## Data for point defects in crystals that contain gallium: defect formation energy and gap between filled and empty levels

Below are 6 point defects in crystals that contain gallium with their defect formation energy and gap between filled and empty levels. All values are calculated, with PBEsol in GPAW.

| crystal | crystal structure | defect | defect formation energy (eV) | gap between filled and empty levels (eV) |
|---|---|---|---|---|
| Al2GaAs3 | I-4m2 | Al-on-Ga antisite, cell of 30 atoms | -0.3 | 1.33 |
| AlGa5Se3S3 | – | Se-on-Ga antisite (next to 1 Al, 2 S and 1 Se), sheet, cell of 36 atoms | 2.0 | 0.07 |
| Ga3In3Sb2As4 | Cm | In-on-Ga antisite (next to 3 As and 1 Sb), cell of 24 atoms | 0.1 | 0.02 |
| GaIn4SbAs4 | R3m | Ga-on-In antisite (site 1 of 4), cell of 30 atoms | -0.1 | 0.00 |
| GaAs | wurtzite | H interstitial, cell of 37 atoms | 1.7 | 0.00 |
| GaAlAs2 | R3m | F interstitial, cell of 29 atoms | -2.4 | 0.00 |

The 3 crystals that contain aluminium have a mean gap between filled and empty levels of 0.47 eV, the others one of 0.01 eV. There is no clear tendency linking the gap between filled and empty levels with the defect formation energy among these crystals.

I consider only neutral defects, with energies given for atoms exchanged with the pure elements.